Calculations with SevenNet-0 in SevenNet provided the density, volume per atom and formation energy of the 8 crystals that contain vanadium listed here. The column with the mean atomic mass follows from the formula alone.

```
crystal           density (g/cm³)  volume per atom (Å³)  mean atomic mass (u)  formation energy (eV/atom)
Ba2TiVS6 (P-3m1)              4.1                23.156                  56.6                       −1.54
VSi (rock salt)               4.5                14.721                  39.5                       −0.03
V6SiGe (Pm-3)                 6.3                13.329                  50.8                       −0.40
V3Co (Pm-3n)                  7.0                12.527                  52.9                       −0.19
Nb3V3Ga2 (R32)                7.6                15.660                  71.4                       −0.17
TiVWN3 (P3m1)                 9.2                 9.740                  54.1                       −0.95
Ta3VCr2C6 (P3)               10.0                10.662                  64.2                       −0.02
VNiPt (Imm2)                 12.9                13.052                 101.6                       −0.44
```

Among these crystals, the volume per atom is largest for Ba2TiVS6, at 23.156 Å³, and smallest for TiVWN3, at 9.740 Å³. Crystals with a higher density mostly have a smaller volume per atom. The tendency fails for Nb3V3Ga2 and V6SiGe. Although Nb3V3Ga2 has the higher density, 7.6 g/cm³ against 6.3 g/cm³, its volume per atom of 15.660 Å³ is larger than the 13.329 Å³ of V6SiGe. The higher density of Nb3V3Ga2 comes from its mean atomic mass of 71.4 u, compared with 50.8 u for V6SiGe. This outweighs its larger volume per atom.